**Computed band gap and lattice parameter a of crystals of space group Fm-3m that contain oxygen**

I computed band gap and lattice parameter a for 11 crystals of space group Fm-3m that contain oxygen with LDA, using GPAW 26.7.0. The results are in the table.

\begin{tabular}{lrr}
\hline
crystal & band gap (eV) & a (Å) \\
\hline
Ba2FeCoO6 & 0.0 & 7.7005 \\
FeCoPb2O6 & 0.0 & 7.5131 \\
Sr2TiMnO6 & 0.5 & 7.5879 \\
ZrGe2SnO6 & 1.7 & 7.9982 \\
BaTi2PbO6 & 1.8 & 7.8368 \\
Ba2ZnMoO6 & 2.2 & 7.9773 \\
ZrTiPb2O6 & 2.3 & 7.9731 \\
Ba2TaBiO6 & 2.4 & 8.4964 \\
Sr2ZrTiO6 & 2.5 & 7.9390 \\
Ba2ZnWO6 & 3.0 & 8.0017 \\
Ba2ScTaO6 & 3.0 & 8.1234 \\
\hline
\end{tabular}

The lattice parameter a is largest for Ba2TaBiO6, with 8.4964 Å, and smallest for FeCoPb2O6, with 7.5131 Å. The lattice parameter a and the band gap tend to rise together in this table. ZrGe2SnO6 and Sr2ZrTiO6 go against this. ZrGe2SnO6 has the larger lattice parameter a (7.9982 Å against 7.9390 Å), yet its band gap is smaller: 1.7 eV against 2.5 eV. The lattice parameter a hardly differs between ZrGe2SnO6 (7.9982 Å) and Ba2ZnWO6 (8.0017 Å). The band gap does: 1.7 eV against 3.0 eV.